**Calculated density of states near the Fermi level and Fermi velocity of crystals that contain niobium**

For 10 crystals that contain niobium, the density of states near the Fermi level and Fermi velocity were calculated with PBEsol, using SIESTA 5.4.2. The results are given in the table below. The mean atomic mass column follows from the chemical formula and does not depend on the calculations.

```json
[
  {"crystal": "Nb2BO", "structure": "R-3m", "DOS within 0.2 eV of the Fermi level (states/eV per atom)": 0.282, "mean Fermi velocity (×10⁵ m/s)": 7.28, "mean atomic mass (u)": 53},
  {"crystal": "NbRuN2", "structure": "P-6m2", "DOS within 0.2 eV of the Fermi level (states/eV per atom)": 0.896, "mean Fermi velocity (×10⁵ m/s)": 2.56, "mean atomic mass (u)": 55},
  {"crystal": "NbS", "structure": "NiAs type", "DOS within 0.2 eV of the Fermi level (states/eV per atom)": 0.651, "mean Fermi velocity (×10⁵ m/s)": 5.20, "mean atomic mass (u)": 62},
  {"crystal": "NbMnAs2", "structure": "P-3m1", "DOS within 0.2 eV of the Fermi level (states/eV per atom)": 0.628, "mean Fermi velocity (×10⁵ m/s)": 3.07, "mean atomic mass (u)": 74},
  {"crystal": "TaNbC2", "structure": "P-3m1", "DOS within 0.2 eV of the Fermi level (states/eV per atom)": 0.458, "mean Fermi velocity (×10⁵ m/s)": 4.26, "mean atomic mass (u)": 74},
  {"crystal": "HfNbN2", "structure": "P4/mmm", "DOS within 0.2 eV of the Fermi level (states/eV per atom)": 0.413, "mean Fermi velocity (×10⁵ m/s)": 8.92, "mean atomic mass (u)": 75},
  {"crystal": "NbCo2Ru", "structure": "P4/mmm", "DOS within 0.2 eV of the Fermi level (states/eV per atom)": 1.029, "mean Fermi velocity (×10⁵ m/s)": 3.29, "mean atomic mass (u)": 78},
  {"crystal": "TaNbSi2", "structure": "R-3m", "DOS within 0.2 eV of the Fermi level (states/eV per atom)": 0.628, "mean Fermi velocity (×10⁵ m/s)": 5.05, "mean atomic mass (u)": 83},
  {"crystal": "NbMo", "structure": "P2_1/m", "DOS within 0.2 eV of the Fermi level (states/eV per atom)": 0.617, "mean Fermi velocity (×10⁵ m/s)": 6.60, "mean atomic mass (u)": 94},
  {"crystal": "Nb2PbS", "structure": "Imm2", "DOS within 0.2 eV of the Fermi level (states/eV per atom)": 0.715, "mean Fermi velocity (×10⁵ m/s)": 2.74, "mean atomic mass (u)": 106}
]
```

The Fermi velocity ranges from 2.56 ×10⁵ m/s for NbRuN2 to 8.92 ×10⁵ m/s for HfNbN2. The density of states near the Fermi level and the Fermi velocity mostly move in opposite directions. A crystal with a higher density of states near the Fermi level usually has a lower Fermi velocity. One exception: NbS has a higher density of states near the Fermi level than TaNbC2 (0.651 states/eV per atom against 0.458 states/eV per atom), while the Fermi velocity of NbS is higher (5.20 ×10⁵ m/s against 4.26 ×10⁵ m/s). NbMnAs2 and NbMo have nearly the same density of states near the Fermi level (0.628 states/eV per atom and 0.617 states/eV per atom), yet their values of Fermi velocity differ clearly: 3.07 ×10⁵ m/s and 6.60 ×10⁵ m/s.